For 8 films with (110) faces, the following table gives the surface energy, mean nearest-neighbour distance and work function as calculated with PBEsol in the unnamed plane-wave code.

```json
[
  {"crystal": "PbS(110)", "crystal structure": "rock salt", "film": "14.6 Å", "surface energy (J/m²)": 0.501, "mean nearest-neighbour distance (Å)": 2.8422, "work function (eV)": 4.285},
  {"crystal": "Th(110)", "crystal structure": "fcc", "film": "7.0 Å", "surface energy (J/m²)": 1.405, "mean nearest-neighbour distance (Å)": 3.3979, "work function (eV)": 3.312},
  {"crystal": "HfCd(110)", "crystal structure": "P4/nmm", "film": "6.4 Å", "surface energy (J/m²)": 1.636, "mean nearest-neighbour distance (Å)": 2.9910, "work function (eV)": 3.873},
  {"crystal": "Cu(110)", "crystal structure": "fcc", "film": "5.0 Å", "surface energy (J/m²)": 1.945, "mean nearest-neighbour distance (Å)": 2.4482, "work function (eV)": 4.588},
  {"crystal": "Mo(110)", "crystal structure": "bcc", "film": "15.5 Å", "surface energy (J/m²)": 3.082, "mean nearest-neighbour distance (Å)": 2.6647, "work function (eV)": 4.660},
  {"crystal": "EuB6(110)", "crystal structure": "Pm-3m", "film": "8.8 Å", "surface energy (J/m²)": 3.154, "mean nearest-neighbour distance (Å)": 1.8472, "work function (eV)": 5.026},
  {"crystal": "Ru(110)", "crystal structure": "fcc", "film": "16.0 Å", "surface energy (J/m²)": 3.183, "mean nearest-neighbour distance (Å)": 2.6008, "work function (eV)": 4.465},
  {"crystal": "TaC(110)", "crystal structure": "rock salt", "film": "7.8 Å", "surface energy (J/m²)": 3.667, "mean nearest-neighbour distance (Å)": 2.1400, "work function (eV)": 4.088}
]
```

The surface energy is highest for TaC(110), at 3.667 J/m², and lowest for PbS(110), at 0.501 J/m². The surface energy and the mean nearest-neighbour distance largely run against each other: a higher surface energy usually comes with a smaller mean nearest-neighbour distance. The tendency does not hold for Th(110) and PbS(110). With 1.405 J/m² against 0.501 J/m², Th(110) has the higher surface energy, yet its mean nearest-neighbour distance is larger: 3.3979 Å against 2.8422 Å. Although EuB6(110) and Ru(110) share almost the same surface energy (3.154 J/m² and 3.183 J/m²), their mean nearest-neighbour distance is clearly different, 1.8472 Å and 2.6008 Å.